Crystals that contain sodium: density, formation energy and mean nearest-neighbour distance

The table below lists the density, formation energy and mean nearest-neighbour distance of 19 crystals that contain sodium, calculated with MACE-MPA-0 in MACE 0.3.16.

| crystal | structure | density (g/cm³) | formation energy (eV/atom) | mean nearest-neighbour distance (Å) |
|---|---|---|---|---|
| NaScSn2O6 | C2/m | 4.5 | -2.15 | 2.0421 |
| Na2TaNbO6 | Pm | 5.4 | -2.68 | 2.0498 |
| NaTa2AgO6 | R3 | 7.9 | -2.49 | 2.0781 |
| Na2TiO3 | C2/c | 3.4 | -2.54 | 2.0939 |
| NaTa2O6 | Fd-3m | 5.3 | -2.59 | 2.1399 |
| NaZr2InO6 | P4/mmm | 4.8 | -2.47 | 2.2366 |
| NaBiO2 | C2/c | 6.9 | -1.52 | 2.2397 |
| BaNaCeNbO6 | F-43m | 5.2 | -2.93 | 2.2422 |
| Ba2Na3LaO6 | P4/mmm | 4.4 | -1.97 | 2.3051 |
| Na2Nb2Se3O3 | R3 | 4.6 | -1.50 | 2.3769 |
| NaLaHf2S6 | Amm2 | 4.8 | -1.54 | 2.5757 |
| Na2MnCl4 | Pbam | 2.5 | -1.62 | 2.6254 |
| Na3Li3P2 | Pmmm | 1.2 | -0.36 | 2.6371 |
| Na4Li2MnCl8 | I4/mmm | 2.2 | -1.76 | 2.6681 |
| Na3Li5Se4 | P-43m | 2.7 | -1.15 | 2.7315 |
| NaBiS2 | R-3m | 5.0 | -0.77 | 2.8781 |
| Na2CdSi | F-43m | 3.7 | 0.04 | 2.9971 |
| CsNaCd8Bi6 | Pmmm | 7.3 | -0.09 | 3.1343 |
| NaTl | CsCl type | 6.4 | -0.11 | 3.3662 |

The largest mean nearest-neighbour distance in the table belongs to NaTl, at 3.3662 Å. The smallest belongs to NaScSn2O6, at 2.0421 Å. There is a general tendency for the mean nearest-neighbour distance to be larger in crystals whose formation energy is higher. NaScSn2O6 and BaNaCeNbO6 run against this tendency. NaScSn2O6 has the higher formation energy of the two (-2.15 eV/atom against -2.93 eV/atom), yet its mean nearest-neighbour distance is smaller (2.0421 Å against 2.2422 Å).